**Table of defect formation energy and maximum shift of a host atom for oxygen interstitials in crystals that contain carbon**

This table holds calculated defect formation energy and maximum shift of a host atom for 12 oxygen interstitials in crystals that contain carbon. The method is r2SCAN, and the program is VASP.

```
crystal	crystal structure	defect	defect formation energy (eV)	max. shift of a host atom (Å)
Ta6CN2	P312	O interstitial, cell of 28 atoms	-1.65	0.062
NiCO3	R-3c	O interstitial, cell of 41 atoms	3.64	0.711
LaC2	I4/mmm	O interstitial, cell of 25 atoms	-3.02	0.328
WSi4C5	R3m	O interstitial, cell of 41 atoms	-0.75	0.679
Si2Ge3C	P3m1	O interstitial, cell of 25 atoms	-3.51	0.432
NbSiC2	R3m	O interstitial, cell of 29 atoms	-1.43	0.517
RuC2	Pmmn	O interstitial, cell of 25 atoms	-0.90	0.202
Ge2PbC3	P3m1	O interstitial, cell of 25 atoms	-1.41	0.404
Zr3MoC4	R-3m	O interstitial, cell of 33 atoms	0.48	0.243
HfWC	P3m1	O interstitial, cell of 28 atoms	-2.61	2.119
ZnCO3	R-3c	O interstitial, cell of 41 atoms	3.15	0.732
TaC	NiAs type	O interstitial, cell of 37 atoms	0.04	0.392
```

The maximum shift of a host atom ranges from 0.062 Å for the O interstitial in Ta6CN2 up to 2.119 Å for the O interstitial in HfWC. Sorting by maximum shift of a host atom does not bring the defect formation energy into any clear order. Neutral defects only, with atoms exchanged with the pure elements.